The table holds formation energy, mean nearest-neighbour distance and band gap for 9 crystals of three elements. The values come from PBE+D3(BJ) calculations run in SIESTA. Measured band gaps are usually larger than those calculated with PBE+D3(BJ).

```
crystal            formation energy (eV/atom)  mean nearest-neighbour distance (Å)  band gap (eV)
LaLuO3 (P3m1)                           −3.56                                 2.29          4.065
Ba2AgSb (Heusler)                       −0.80                                 3.57          0.202
CdSnO3 (R-3)                            −1.57                                 2.12          0.833
Mg3Ag2Se4 (P-43m)                       −0.75                                 2.65          0.955
MgCu2Se2 (P-4m2)                        −0.35                                 2.51          0.000
MgSnO3 (R32)                            −2.14                                 2.06          1.984
AlGa3P4 (P-43m)                         −0.45                                 2.37          1.637
CsHgSb (P6_3/mmc)                       −0.44                                 3.21          0.000
MgGeO3 (R32)                            −2.14                                 1.96          2.586
```

Mean band gap: 2.367 eV for the 4 crystals that contain oxygen, 0.559 eV for the rest. Where the formation energy is higher, the band gap is mostly smaller. An exception: AlGa3P4, with formation energy −0.45 eV/atom, has a band gap of 1.637 eV, while Ba2AgSb, with formation energy −0.80 eV/atom, has 0.202 eV. So AlGa3P4 has the higher formation energy, but its band gap is larger.